## Crystals of two elements: minimum direct gaps

Using the unnamed code with r2SCAN, we calculated the minimum direct gaps of 11 crystals of two elements. The table summarises these values. The crystal structures used here had been relaxed beforehand with r2SCAN+rVV10. The mean atomic mass follows from the formula and does not depend on the calculations.

| crystal | structure | minimum direct gap (eV) | mean atomic mass (u) |
|---|---|---|---|
| PbO | P6_3mc | 2.280 | 111.60 |
| ZnS | Cmcm | 2.685 | 48.72 |
| MoO3 | P2_1/m | 3.201 | 35.99 |
| CO2 | Pa-3 | 7.595 | 14.67 |
| CdS | Cmcm | 1.606 | 72.23 |
| CO2 | rutile | 7.785 | 14.67 |
| SnS | Cmcm | 0.938 | 75.38 |
| TiS2 | R-3m | 0.611 | 37.33 |
| SnTe | Pnma | 0.776 | 123.16 |
| GeS | Pnma | 1.309 | 52.34 |
| SnO | Pmn2_1 | 2.390 | 67.35 |

- The largest minimum direct gap in the table belongs to CO2 (rutile) (7.785 eV). The smallest minimum direct gap belongs to TiS2 (0.611 eV).
- There is a general tendency for the mean atomic mass to be lower in crystals whose minimum direct gap is larger.
- An exception appears with PbO and TiS2. The mean atomic mass of PbO is higher (111.60 u, against 37.33 u for TiS2), even though PbO has the larger minimum direct gap (2.280 eV, against 0.611 eV).
- For the 5 crystals that contain oxygen, the mean minimum direct gap comes to 4.650 eV. The remaining crystals average 1.321 eV.